Table of crystals with the fcc structure with lattice parameter a, Poisson's ratio, density and bulk modulus

We calculate lattice parameter a, Poisson's ratio, density and bulk modulus for 12 crystals with the fcc structure with PET-MAD-S 1.6, running UPET 0.3.1, and list the results below.

| crystal | a (Å) | Poisson's ratio | density (g/cm³) | bulk modulus (GPa) |
|---|---|---|---|---|
| Ir | 3.8525 | 0.228 | 22.3 | 273.43 |
| Pt | 3.9507 | 0.436 | 21.0 | 214.79 |
| Re | 3.8918 | 0.233 | 21.0 | 296.09 |
| Au | 4.1461 | 0.412 | 18.4 | 117.95 |
| Ru | 3.7882 | 0.250 | 12.3 | 254.93 |
| Fe | 3.3988 | 0.247 | 9.4 | 246.75 |
| Ga | 4.1465 | 0.485 | 6.5 | 47.31 |
| Ti | 4.1394 | 0.391 | 4.5 | 85.98 |
| Y | 5.1064 | 0.287 | 4.4 | 35.36 |
| Sc | 4.6650 | 0.308 | 2.9 | 45.33 |
| Ca | 5.5666 | 0.246 | 1.5 | 17.69 |
| Li | 4.3777 | 0.246 | 0.5 | 13.89 |

Among these crystals, Ir shows the highest density (22.3 g/cm³), while Li shows the lowest (0.5 g/cm³). The bulk modulus and the density tend to rise together here: a higher bulk modulus usually comes with a higher density. Not every pair follows the pattern. For Ru and Pt, the bulk moduli are 254.93 GPa and 214.79 GPa, so Ru has the higher bulk modulus, yet the densities are 12.3 g/cm³ and 21.0 g/cm³, and the density of Ru is the lower one.